# Crystals of space group R-3m that contain carbon: shear modulus and elastic constant C33

We calculated shear modulus and elastic constant C33 for 12 crystals of space group R-3m that contain carbon with PBEsol, using the unnamed plane-wave code. The table gives the results.

| crystal | shear modulus (GPa) | C33 (GPa) |
|---|---|---|
| ZrTa6C7 | 227 | 576.28 |
| Gd2C | 24 | 69.23 |
| NbAlC2 | 139 | 444.55 |
| Hf2GaC | 97 | 251.60 |
| Hf2CO | 121 | 345.35 |
| TaAlC2 | 149 | 468.48 |
| Zr3NbC2N2 | 184 | 477.34 |
| ScTaC2 | 183 | 454.83 |
| VAlC2 | 153 | 460.25 |
| YHfC2 | 116 | 327.01 |
| TiV2C2 | 141 | 469.55 |
| TaCrC2 | 191 | 510.83 |

Where the elastic constant C33 is higher, the shear modulus is mostly higher as well. One exception is TiV2C2 compared with ScTaC2: its elastic constant C33 is higher (469.55 GPa against 454.83 GPa), but its shear modulus is lower (141 GPa against 183 GPa).